Density, lattice parameter a and Fermi velocity of crystals of space group R3m that contain carbon

Values of density, lattice parameter a and Fermi velocity for 10 crystals of space group R3m that contain carbon follow. They were calculated with PBEsol in SIESTA 5.4.2. Mean atomic masses follow from the formulas, not from the calculations.

| crystal | density (g/cm³) | a (Å) | mean atomic mass (u) | mean Fermi velocity (×10⁵ m/s) |
|---|---|---|---|---|
| HfGeSnC | 7.69 | 3.686 | 95.46 | 7.24 |
| TaNbSiC | 9.38 | 3.130 | 78.49 | 5.07 |
| TiWSiC | 8.77 | 3.037 | 67.95 | 3.88 |
| TiTaCN | 10.31 | 3.070 | 63.71 | 6.84 |
| HfTiCN | 9.69 | 3.131 | 63.09 | 6.76 |
| NbMoSiC | 7.08 | 3.091 | 57.24 | 3.57 |
| ZrMoSiC | 6.61 | 3.224 | 56.82 | 3.21 |
| TiNbCN | 6.74 | 3.067 | 41.70 | 6.45 |
| TiCrC | 5.58 | 2.953 | 37.29 | 2.36 |
| TiVCN | 5.67 | 2.953 | 31.21 | 4.43 |

HfGeSnC has the highest Fermi velocity (7.24 ×10⁵ m/s), TiCrC the lowest Fermi velocity (2.36 ×10⁵ m/s). A higher density tends to go with a higher Fermi velocity, with some exceptions.

TiWSiC is an exception: its density is higher than that of TiNbCN (8.77 g/cm³ against 6.74 g/cm³), yet its Fermi velocity is lower (3.88 ×10⁵ m/s against 6.45 ×10⁵ m/s). The 4 crystals that contain nitrogen have a mean Fermi velocity of 6.12 ×10⁵ m/s, the others one of 4.22 ×10⁵ m/s.

These calculations do not show whether all of these crystals can be made. Some exist only on paper.